Here are 10 crystals that contain barium with their density of states near the Fermi level, volume per atom, formation energy and band gap. Every value comes from an LDA calculation in VASP 6.6.1.

| crystal | structure | DOS within 0.2 eV of the Fermi level (states/eV per atom) | volume per atom (Å³) | formation energy (eV/atom) | band gap (eV) |
|---|---|---|---|---|---|
| Ba2TiTaO6 | Fm-3m | 0.20 | 12.8 | −3.51 | 0.000 |
| BaSrNb2O6 | Fm-3m | 0.24 | 13.0 | −3.28 | 0.000 |
| BaTaNb2O6 | Amm2 | 0.33 | 12.7 | −2.68 | 0.000 |
| BaVCdO4 | I4mm | 0.44 | 12.8 | −2.36 | 0.000 |
| BaSrPb2O6 | P4mm | 0.28 | 15.5 | −2.03 | 0.000 |
| Ba2TiSbS6 | P-3m1 | 0.16 | 23.2 | −1.39 | 0.000 |
| BaHfPt2 | Amm2 | 0.72 | 24.5 | −0.59 | 0.000 |
| BaSi2 | P6/mmm | 0.54 | 23.9 | −0.41 | 0.000 |
| BaHfAg2Sb4 | P4mm | 0.38 | 24.6 | −0.40 | 0.000 |
| BaSn5 | P6/mmm | 0.48 | 30.2 | −0.27 | 0.000 |

BaSn5 has the highest formation energy in the table, −0.27 eV/atom, while Ba2TiTaO6 has the lowest, −3.51 eV/atom. On the whole, the crystals with a higher formation energy are also the ones with a larger volume per atom. Take BaTaNb2O6 and Ba2TiTaO6: the formation energy is higher for BaTaNb2O6 (−2.68 eV/atom against −3.51 eV/atom), but the volume per atom is smaller (12.7 Å³ against 12.8 Å³). The 5 crystals that contain oxygen have a mean formation energy of −2.77 eV/atom. For the others it is −0.61 eV/atom.